The table lists the elastic constant C11, bulk modulus and mean nearest-neighbour distance of 14 crystals of two elements, which we calculate with MEAM in LAMMPS.

| crystal | structure | C11 (GPa) | bulk modulus (GPa) | mean nearest-neighbour distance (Å) |
|---|---|---|---|---|
| CoCu2 | fluorite | 162.2 | 104.16 | 2.3884 |
| Fe5Ni | R-3m | 176.6 | 138.49 | 2.3592 |
| FePd | WC type | 280.8 | 171.99 | 2.6686 |
| Co3Cu4 | R-3m | 289.7 | 186.62 | 2.5211 |
| Ni2Pd | CdI2 type | 308.6 | 187.19 | 2.5460 |
| Co5Cu | P-3m1 | 316.4 | 194.18 | 2.4970 |
| CoCu | WC type | 297.4 | 197.01 | 2.5147 |
| Co2Ni | CdI2 type | 338.8 | 207.40 | 2.4943 |
| Co6Pd | P-3m1 | 333.2 | 211.81 | 2.4990 |
| Co3Pd | P-3m1 | 333.8 | 218.08 | 2.5289 |
| AlPt | P2_13 | 360.9 | 219.98 | 2.5627 |
| CoPt | WC type | 373.2 | 243.72 | 2.6813 |
| Co3Pd2 | I4/mmm | 421.5 | 257.99 | 2.5707 |
| TiN | rock salt | 616.4 | 299.24 | 2.1195 |

The largest value of the mean nearest-neighbour distance belongs to CoPt (2.6813 Å) and the smallest to TiN (2.1195 Å). Comparing the bulk modulus with the mean nearest-neighbour distance, we see no consistent pattern.